Computed mean nearest-neighbour distance, formation energy and density of selected crystals that contain boron

The mean nearest-neighbour distance, formation energy and density of 17 crystals that contain boron were calculated with SevenNet-0, using SevenNet 0.13.0, and are collected in the table. The mean atomic mass requires no calculation, since it is fixed by the chemical formula.

\begin{tabular}{lrrrrr}
\hline
crystal & structure & mean nearest-neighbour distance (Å) & mean atomic mass (u) & formation energy (eV/atom) & density (g/cm³) \\
\hline
AlB3P2N2 & P3m1 & 1.780 & 18.67 & -0.4872 & 3.12 \\
Sc2BC2 & I4/mmm & 1.785 & 24.95 & -0.6500 & 3.48 \\
TiB & Pnma & 2.081 & 29.34 & -0.8993 & 4.58 \\
BSbO4 & P3\_121 & 1.554 & 32.76 & -1.6467 & 4.46 \\
MnCoB2 & Pmc2\_1 & 1.950 & 33.87 & -0.4388 & 7.07 \\
Co4B3 & C2/c & 1.986 & 38.31 & -0.3444 & 7.67 \\
TaBO4 & I4\_1/amd & 1.577 & 42.63 & -2.7131 & 7.79 \\
TiNi2B & Heusler & 2.348 & 44.02 & -0.1697 & 7.33 \\
In3BN4 & P3m1 & 1.948 & 51.41 & 0.1847 & 6.23 \\
La2B3C & Amm2 & 1.894 & 53.71 & 0.1521 & 4.95 \\
AlBSbAs & Pm & 2.256 & 58.62 & 0.0862 & 4.74 \\
GaB3Sb2As2 & P3m1 & 2.178 & 61.94 & 0.1528 & 5.70 \\
AlGaBSb3 & P3m1 & 2.476 & 78.80 & 0.1576 & 5.19 \\
GaBSb2 & R3m & 2.385 & 81.01 & 0.2629 & 5.86 \\
GaAu2BC2 & P-6m2 & 2.139 & 83.08 & 1.0942 & 11.04 \\
CoRe2B2 & P4/mbm & 2.119 & 90.59 & -0.1910 & 14.76 \\
Ta3B2 & P4/mbm & 2.243 & 112.89 & -0.7000 & 14.70 \\
\hline
\end{tabular}

Across the table, mean atomic mass and density tend to increase together: crystals with a higher mean atomic mass mostly have a higher density. The tendency does not hold for AlBSbAs relative to MnCoB2: with 58.62 u against 33.87 u, AlBSbAs has the higher mean atomic mass, but its density of 4.74 g/cm³ is lower than that of MnCoB2, 7.07 g/cm³. Although its atoms are heavier, AlBSbAs is the less dense of the two, because they take up more room, 20.551 Å³ per atom against 7.960 Å³ for MnCoB2. As density is the mean atomic mass divided by the volume per atom, this accounts fully for the difference. Likewise, AlGaBSb3 has a higher mean atomic mass than Co4B3 (78.80 u and 38.31 u, respectively), while the density of AlGaBSb3 (5.19 g/cm³) is lower than that of Co4B3 (7.67 g/cm³). The lower density of AlGaBSb3 relative to Co4B3, despite its heavier atoms, follows entirely from its volume per atom, 25.234 Å³ compared with 8.293 Å³. Separating the 3 crystals that contain cobalt from the others gives mean density values of 9.83 g/cm³ and 6.37 g/cm³, respectively. The lowest density in the table is that of AlB3P2N2 (3.12 g/cm³), and the highest density is that of CoRe2B2 (14.76 g/cm³). Whether each of these crystals can actually be made is not shown by such calculations. Some are known only on paper.